**Computed density and volume per atom of crystals that contain oxygen**

Here are the calculated density and volume per atom for 12 crystals that contain oxygen, obtained with MACE-MPA-0 in MACE.

```
crystal             density (g/cm³)  volume per atom (Å³)
ZnGeO3 (R32)                  6.030                 10.24
Mg2ZnCdO4 (C2)                5.596                 10.77
SrLaZr2O6 (I-42m)             5.858                 14.32
NaTaO3 (P4/mbm)               6.805                 12.30
Ba2ZnHgO4 (P4/mmm)            6.469                 19.40
Ba3PdO4 (I4/mmm)              6.336                 19.08
Na6CO (P-6m2)                 1.826                 18.86
BaNiO3 (P6_3mc)               5.925                 13.68
ZnCd3O4 (Cmmm)                7.571                 12.79
CsTlO (C2/m)                  6.631                 29.49
Ge3Sn9O16 (C222)              5.809                 15.75
TiSnO3 (I4/m)                 4.751                 15.00
```

Sorting by density does not sort the volume per atom in any recognizable way. The density is mean atomic mass over volume per atom. In u and Å³, the factor 1.6605 turns this into g/cm³.